**Interlayer binding energy and band gap of sheets that contain selenium, a worked exercise**

We begin with a table of 10 sheets that contain selenium, giving the interlayer binding energy and band gap of each as calculated with rev-vdW-DF2 in the program Quantum ESPRESSO 7.5.

```
crystal                                  form  binding energy of the two layers (J/m²)  band gap (eV)
MoSeS                     parallel, S over Mo                                   0.3607            0.9
MoTeSe                turned 180°, Te over Mo                                   0.3507            0.7
GeSb2Se4     turned 180°, Se over a deeper Se                                   0.3191            0.0
Bi2Te2Se                 parallel, Te over Te                                   0.3156            0.5
WSe2            turned 180°, Se over a hollow                                   0.3032            1.4
In2SeS                    parallel, S over In                                   0.2502            1.0
GeSe                     parallel, Ge over Ge                                   0.2391            1.2
WTeSe                 turned 180°, Se over Te                                   0.2242            0.8
Sc2GeTe2Se2           turned 180°, Se over Te                                   0.1919            0.0
SnSeS                  turned 180°, Se over S                                   0.1568            0.6
```

Taking the 3 crystals that contain germanium on their own, we find a mean band gap of 0.4 eV. For the remainder the mean is 0.8 eV. The interlayer binding energy does not follow the band gap in any obvious way here.